Consider 8 crystals of space group F-43m that contain fluorine. For each of them, lattice parameter a and maximum atomic spin moment were calculated with PBEsol, using GPAW, and the results are collected in the table.

| crystal | a (Å) | max. spin moment of an atom (μB) |
|---|---|---|
| CsRbMnF6 | 8.71 | 2.7 |
| K2NaCoF6 | 8.68 | 3.1 |
| RbKRhF6 | 8.40 | 0.7 |
| Li4FeF7 | 8.40 | 4.2 |
| Li4MnF7 | 8.38 | 3.6 |
| Li4CoF7 | 8.36 | 3.1 |
| Li4NiF7 | 8.29 | 0.8 |
| KNaVF6 | 8.23 | 0.9 |

The lattice parameter a ranges from 8.23 Å for KNaVF6 up to 8.71 Å for CsRbMnF6. No clear connection between lattice parameter a and maximum atomic spin moment can be read from these values. Splitting the table helps. For the 4 crystals that contain lithium, the mean lattice parameter a is 8.36 Å, and for the remaining ones it is 8.51 Å.